### On the shear modulus, volume per atom, longitudinal speed of sound and transverse speed of sound of crystals of two elements

The table below lists the shear modulus, volume per atom, longitudinal speed of sound and transverse speed of sound of 12 crystals of two elements, as calculated with PBE in the unnamed code.

| crystal | shear modulus (GPa) | volume per atom (Å³) | longitudinal speed of sound (km/s) | transverse speed of sound (km/s) |
|---|---|---|---|---|
| MgO (P6_3mc) | 48.4 | 12.25 | 8.09 | 4.209 |
| AlP (wurtzite) | 45.4 | 20.88 | 7.88 | 4.441 |
| CrH2 (fluorite) | 97.5 | 5.80 | 7.48 | 4.347 |
| V2Mo (cubic Laves) | 77.4 | 14.34 | 6.43 | 3.184 |
| Mo3Ge (Pm-3n) | 118.6 | 15.23 | 6.34 | 3.474 |
| ZnO (zinc blende) | 41.0 | 12.31 | 5.79 | 2.732 |
| Cr7W6 (R-3m) | 101.8 | 13.75 | 5.54 | 2.732 |
| Ge7C (P-43m) | 49.0 | 20.58 | 5.11 | 3.054 |
| RuSb2 (Pnnm) | 77.8 | 21.85 | 5.02 | 2.986 |
| Ge5Sn3 (P-43m) | 30.6 | 28.46 | 4.11 | 2.415 |
| SnTe (rock salt) | 27.5 | 32.91 | 3.52 | 2.105 |
| La3In (Cu3Au type) | 18.1 | 32.74 | 3.03 | 1.640 |

On the whole, where the longitudinal speed of sound was higher, the volume per atom was smaller. Compared with ZnO, AlP had a higher longitudinal speed of sound, 7.88 km/s against 5.79 km/s, and yet a larger volume per atom, 20.88 Å³ against 12.31 Å³, contrary to the tendency. Mo3Ge and Cr7W6 formed another exception. Even though Mo3Ge showed a higher longitudinal speed of sound than Cr7W6 (6.34 km/s and 5.54 km/s), the volume per atom calculated for Mo3Ge, 15.23 Å³, was larger than the 13.75 Å³ calculated for Cr7W6. Of the crystals in the table, SnTe had the largest volume per atom, at 32.91 Å³, and CrH2 the smallest, at 5.80 Å³.